### Crystals that contain cadmium, density and volume per atom from calculation

We report calculated density and volume per atom for 10 crystals that contain cadmium. Calculations used revPBE+D3(BJ) in CP2K 2026.2. Unlike the other columns, the mean atomic mass follows from the chemical formula rather than from calculation.

```
crystal	density (g/cm³)	mean atomic mass (u)	volume per atom (Å³)
ZnCdHg2Te4 (I-42m)	6.882	136.17	32.9
HgCdTe2 (P-4m2)	6.813	142.05	34.6
CdHgTeSe (Pmm2)	6.813	129.89	31.7
CdO (wurtzite)	6.351	64.20	16.8
CdTe (zinc blende)	5.836	120.00	34.1
ZnCdTe2 (R3m)	5.814	108.25	30.9
CdSe (zinc blende)	5.604	95.69	28.4
Cd2SeS (P-4m2)	5.239	83.96	26.6
MgCdTe2 (I-42d)	4.849	97.98	33.6
CdCl2 (R-3m)	4.129	61.10	24.6
```

In most cases the mean atomic mass is higher where the volume per atom is larger. For CdTe and ZnCdHg2Te4 the trend does not hold: CdTe has the larger volume per atom (34.1 Å³, 32.9 Å³ for ZnCdHg2Te4), and its mean atomic mass of 120.00 u is lower than the 136.17 u of ZnCdHg2Te4. Another exception concerns MgCdTe2 and CdHgTeSe. Although MgCdTe2 has the larger volume per atom of the two (33.6 Å³ against 31.7 Å³), the mean atomic mass of MgCdTe2 is lower (97.98 u against 129.89 u). Among the listed crystals, volume per atom is largest for HgCdTe2 (34.6 Å³) and smallest for CdO (16.8 Å³).